Listed here are 8 point defects in crystals that contain oxygen, each with its distance to the site's neighbours, maximum atomic spin moment, maximum gap near the Fermi level and change in volume per atom as calculated in the unnamed plane-wave code at the HSE06 level.

```
crystal   crystal structure                      defect  mean distance to neighbours (Å)  max. spin moment of an atom (μB)  max. gap near the Fermi level (eV)  change in volume (%)
PbTiO3                 P4mm  As-doped, cell of 30 atoms                             2.38                             0.330                                1.49                  7.24
CaSnO3                  R-3   P-doped, cell of 40 atoms                             2.57                             0.497                                1.86                  3.33
SrTiO3               I4/mcm  Ba-doped, cell of 40 atoms                             2.32                             0.345                                1.89                  6.91
In2Si2O7               C2/m  Pb-doped, cell of 33 atoms                             2.35                             0.232                                2.21                  1.86
BiFeO3                  R3c  Au-doped, cell of 40 atoms                             2.16                             4.064                                2.33                  2.01
SiO2                 P3_221  Ir-doped, cell of 27 atoms                             1.88                             0.469                                2.37                  2.58
LiO                P6_3/mmc  Co-doped, cell of 72 atoms                             2.17                             1.933                                2.38                  0.53
HfO2               P4_2/nmc                     6.25% V                             1.81                             0.819                                2.98                  0.54
```

As a rule of thumb for this table, a larger distance to the site's neighbours goes along with a smaller maximum gap near the Fermi level, though not in every case. The tendency does not hold for P-doped CaSnO3 and As-doped PbTiO3. Although the distance to the site's neighbours of P-doped CaSnO3 is larger (2.57 Å against 2.38 Å), its maximum gap near the Fermi level is larger than that of As-doped PbTiO3 (1.86 eV against 1.49 eV).